Status of the mean nearest-neighbour distance, density of states near the Fermi level and formation energy calculations for crystals that contain barium

So far I have finished 9 crystals that contain barium. The table shows their mean nearest-neighbour distance, density of states near the Fermi level and formation energy, all calculated with r2SCAN in the unnamed code.

| crystal | mean nearest-neighbour distance (Å) | DOS within 0.2 eV of the Fermi level (states/eV per atom) | formation energy (eV/atom) |
|---|---|---|---|
| BaGeO3 (cubic perovskite) | 2.1207 | 0.12 | -2.31 |
| BaTiSe3 (P4mm) | 2.6623 | 0.13 | -1.68 |
| BaTiS3 (cubic perovskite) | 2.6095 | 0.17 | -1.92 |
| BaTiSe3 (cubic perovskite) | 2.7363 | 0.30 | -1.67 |
| BaPtSi3 (I4mm) | 2.6511 | 0.33 | -0.64 |
| BaAu5 (P6/mmm) | 2.8935 | 0.35 | -0.37 |
| Ba2CeRuO6 (Fm-3m) | 2.2106 | 0.40 | -2.75 |
| BaPb5 (P6/mmm) | 3.3295 | 0.46 | -0.34 |
| Ba2ScHfO6 (Fm-3m) | 2.2564 | 0.73 | -3.35 |

The density of states near the Fermi level ranges from 0.12 states/eV per atom for BaGeO3 to 0.73 states/eV per atom for Ba2ScHfO6. The values of mean nearest-neighbour distance do not follow the density of states near the Fermi level in any obvious way. Averaged over the 3 crystals that contain titanium, the density of states near the Fermi level is 0.20 states/eV per atom. For the rest it is 0.40 states/eV per atom.